This table covers 6 films that contain platinum. Its columns give the work function and mean nearest-neighbour distance, computed with PBE using GPAW.

```
crystal,crystal structure,film,work function (eV),mean nearest-neighbour distance (Å)
AuPt(110),P4/mmm,12.1 Å,5.49,2.821
Cu2PdPt(010),C2/m,6.8 Å,4.57,2.588
Li2AgPt3(11-20),–,"8 Å, Ag at the surface",4.59,2.582
TiPt(100),–,"9 Å, Pt at the surface",4.31,2.683
PtGe(010),Pnma,7.5 Å,4.70,2.492
Ti3Pt3SiGe2(100),I-4m2,4.2 Å,4.41,2.488
```

Sorting by work function does not sort the mean nearest-neighbour distance. The two look unrelated in this set of crystals.